### Crystals that contain carbon: c-axis Drude plasma energy and density of states near the Fermi level

We calculated the c-axis Drude plasma energy and density of states near the Fermi level of 10 crystals that contain carbon. The method was r2SCAN, and the program was the unnamed code. Structural relaxation was done separately, using PBEsol.

```
crystal          c-axis Drude plasma energy (eV)  DOS within 0.2 eV of the Fermi level (states/eV per atom)
LuC2 (I4/mmm)                              8.532                                                       0.22
TiMoC (R3m)                                3.593                                                       0.67
Nb2VCN2 (I4mm)                             5.034                                                       0.68
LaC2 (I4/mmm)                              6.747                                                       0.32
Ag2BC2 (I4/mmm)                            1.043                                                       0.33
TaSiC2 (P-4m2)                             3.780                                                       0.50
YC2 (I4/mmm)                               8.106                                                       0.24
NbAlPC (P3m1)                              5.317                                                       0.34
NbAlCN (P3m1)                              2.512                                                       0.60
Hf2CN (R-3m)                               6.833                                                       0.21
```

The density of states near the Fermi level of Nb2VCN2 is the highest in this set, at 0.68 states/eV per atom. At the other end, Hf2CN has a density of states near the Fermi level of 0.21 states/eV per atom. The c-axis Drude plasma energy generally decreases with increasing density of states near the Fermi level. This holds for most, though not necessarily all, of the crystals. Nb2VCN2 and Ag2BC2 run against this trend. Nb2VCN2 has the higher density of states near the Fermi level (0.68 states/eV per atom against 0.33 states/eV per atom). Yet its c-axis Drude plasma energy is higher, at 5.034 eV against 1.043 eV. Averaged over the 3 crystals that contain niobium, the density of states near the Fermi level is 0.54 states/eV per atom. Averaged over the rest, it is 0.36 states/eV per atom.